### Crystals of space group P-4m2 that contain nitrogen: calculated band gap and effective hole mass

The band gap and effective hole mass given below for 15 crystals of space group P-4m2 that contain nitrogen come from calculations with PBEsol in Quantum ESPRESSO. The column of mean atomic masses is derived from the formulas, not from the calculations.

```
crystal     band gap (eV)  hole mass (mₑ)  mean atomic mass (u)
NaHfCuN2             0.32             1.4                  58.6
YGaN2                0.39             1.4                  46.7
CsTiCuN2             0.49             1.3                  54.5
YInN2                0.53             1.0                  57.9
ScBN2                0.53             1.3                  20.9
YAlN2                0.79             1.2                  36.0
RbTiCuN2             0.81             1.4                  45.0
KYMgN2               1.11             2.4                  36.1
YScN2                1.73             1.2                  40.5
ScGa5N6              1.77             0.7                  39.8
Li12CrMoN8           1.93             1.3                  15.6
ScAlN2               2.08             1.9                  25.0
ScAlGa2N4            2.23             0.9                  33.4
Li12WMoN8            2.86             1.4                  21.6
GaBN2                3.01             0.5                  27.1
```

Across the table, the band gap ranges from 0.32 eV for NaHfCuN2 to 3.01 eV for GaBN2. On the whole, crystals with a higher mean atomic mass tend to have a smaller band gap, although the trend is not without exceptions. ScGa5N6 and ScBN2 run against this tendency. Although the mean atomic mass of ScGa5N6 is higher, 39.8 u as against 20.9 u, its band gap (1.77 eV) is larger than that of ScBN2 (0.53 eV). Along YAlN2 0.79 eV, YGaN2 0.39 eV, YInN2 0.53 eV, with only one element changing down its group, the band gap shows no monotonic trend.